For 11 films with (11-20) faces I calculated the work function and surface energy with r2SCAN in the unnamed plane-wave code. The results are in the table that follows.

| crystal | crystal structure | film | work function (eV) | surface energy (J/m²) |
|---|---|---|---|---|
| Al6Cu3Ir(11-20) | P3m1 | 4.1 Å | 4.71 | 1.5 |
| W2SiGe(11-20) | P-6m2 | 4.7 Å | 4.57 | 2.0 |
| SiSn2C(11-20) | R3m | 7.7 Å | 4.46 | 0.7 |
| SiC(11-20) | R-3m | 4.6 Å | 4.42 | 2.6 |
| MoN(11-20) | WC type | 10.0 Å | 4.31 | 2.0 |
| AlCu(11-20) | R-3m | 5.5 Å | 4.08 | 1.3 |
| V2C(11-20) | CdI2 type | 4.3 Å | 3.87 | 3.5 |
| LaAlSi2(11-20) | P-3m1 | 4.2 Å | 3.80 | 1.0 |
| ThPd2H2(11-20) | P6/mmm | 6.9 Å | 3.65 | 1.2 |
| ScTe(11-20) | NiAs type | 6.1 Å | 3.31 | 0.8 |
| Hf3N2(11-20) | R-3m | 9.6 Å | 3.18 | 2.7 |

The work function ranges from 3.18 eV for Hf3N2(11-20) to 4.71 eV for Al6Cu3Ir(11-20). There is no consistent pattern linking surface energy to work function among these entries.